### Arsenic-doped crystals that contain silicon: change in volume per atom, substitution energy, maximum atomic spin moment and distance to the site's neighbours

Calculations with PBEsol in the unnamed code give the change in volume per atom, substitution energy, maximum atomic spin moment and distance to the site's neighbours shown here. The set holds 7 arsenic-doped crystals that contain silicon.

```json
[
  {"crystal": "SmMn2Si2", "crystal structure": "I4/mmm", "defect": "As-doped, cell of 25 atoms", "change in volume (%)": 0.25, "substitution energy (eV)": -0.544, "max. spin moment of an atom (μB)": 5.38, "mean distance to neighbours (Å)": 2.43},
  {"crystal": "CoPdSi", "crystal structure": "P-62m", "defect": "As-doped, cell of 27 atoms", "change in volume (%)": 0.75, "substitution energy (eV)": 0.789, "max. spin moment of an atom (μB)": 0.60, "mean distance to neighbours (Å)": 2.39},
  {"crystal": "MgSiO3", "crystal structure": "Pnma", "defect": "As-doped, cell of 40 atoms", "change in volume (%)": 6.30, "substitution energy (eV)": 10.704, "max. spin moment of an atom (μB)": 0.32, "mean distance to neighbours (Å)": 2.30},
  {"crystal": "ZnAg2SiS4", "crystal structure": "Pc", "defect": "As-doped, cell of 32 atoms", "change in volume (%)": 0.78, "substitution energy (eV)": 1.964, "max. spin moment of an atom (μB)": 0.22, "mean distance to neighbours (Å)": 2.45},
  {"crystal": "ZrSiO4", "crystal structure": "I4_1/amd", "defect": "As-doped, cell of 48 atoms", "change in volume (%)": 3.39, "substitution energy (eV)": 9.067, "max. spin moment of an atom (μB)": 0.31, "mean distance to neighbours (Å)": 2.13},
  {"crystal": "HfCoNiSi2", "crystal structure": "I-4m2", "defect": "As-doped, cell of 25 atoms", "change in volume (%)": 0.74, "substitution energy (eV)": 0.681, "max. spin moment of an atom (μB)": 0.44, "mean distance to neighbours (Å)": 2.30},
  {"crystal": "Ca3SiO5", "crystal structure": "R3m", "defect": "As-doped, cell of 27 atoms", "change in volume (%)": 7.28, "substitution energy (eV)": 7.432, "max. spin moment of an atom (μB)": 0.24, "mean distance to neighbours (Å)": 2.22}
]
```

As a rule, a higher substitution energy goes with a larger change in volume per atom. Some crystals may not follow it. As-doped MgSiO3 goes against this. Its substitution energy is higher than that of As-doped Ca3SiO5, 10.704 eV against 7.432 eV. Yet its change in volume per atom is smaller: 6.30 % against 7.28 %. Compare the two ends. As-doped Ca3SiO5 shows the largest change in volume per atom, 7.28 %. As-doped SmMn2Si2 shows the smallest change in volume per atom, 0.25 %. The 3 crystals that contain oxygen have a mean change in volume per atom of 5.66 %. The others average 0.63 %.

Two points about the defects. They are neutral, and their energies assume atoms are exchanged with the pure elements.